**Crystals of space group P-6m2: transverse speed of sound and mean nearest-neighbour distance**

The table that follows gathers 18 crystals of space group P-6m2 together with their transverse speed of sound and mean nearest-neighbour distance. The values are not measured but calculated, with LDA as implemented in VASP. The mean atomic mass in the table is not a result of the calculations. It follows directly from the chemical formula.

```
crystal	mean atomic mass (u)	transverse speed of sound (km/s)	mean nearest-neighbour distance (Å)
Sc2AlGaO6	28.26	4.692	1.92
WMo3N4	65.96	4.623	2.14
TaNbN2	75.47	4.561	2.20
HfNbN2	74.85	4.009	2.20
SiGe	50.36	3.788	2.37
NaVSeS	46.24	3.353	2.50
Al6NiRu	40.21	3.113	2.45
LaScO3	46.37	3.052	2.19
Cr3Ge2	60.25	3.038	2.30
SiSn	73.40	2.799	2.47
Y4AsPS3	61.97	2.780	2.69
NaTaSeS	78.74	2.708	2.59
Y4As2S3	66.85	2.676	2.70
BaSrO2	64.24	2.624	2.58
CsBa2PCl2	84.91	1.802	3.21
Ba2AgAuBi2	166.24	1.707	3.06
CsBa2PBr2	99.73	1.690	3.28
CsBa2PI2	115.39	1.606	3.39
```

There is a tendency, though not a strict one, for the transverse speed of sound to decrease as the mean nearest-neighbour distance increases. I note an exception in SiGe and LaScO3. Although SiGe has a larger mean nearest-neighbour distance (2.37 Å) than LaScO3 (2.19 Å), its transverse speed of sound of 3.788 km/s is higher than the 3.052 km/s found for LaScO3. NaVSeS and Cr3Ge2 also run against the tendency: the mean nearest-neighbour distance is 2.50 Å for NaVSeS and 2.30 Å for Cr3Ge2, yet the transverse speed of sound is 3.353 km/s for NaVSeS and 3.038 km/s for Cr3Ge2, so the transverse speed of sound of NaVSeS is higher. The transverse speed of sound ranges from 1.606 km/s for CsBa2PI2 to 4.692 km/s for Sc2AlGaO6. Along CsBa2PCl2 1.802 km/s, CsBa2PBr2 1.690 km/s, CsBa2PI2 1.606 km/s, with one element replaced by the next one down its group each time, the transverse speed of sound decreases without interruption. If I take only the 3 crystals that contain nitrogen, the mean transverse speed of sound comes to 4.398 km/s. The remaining crystals give a mean of 2.762 km/s.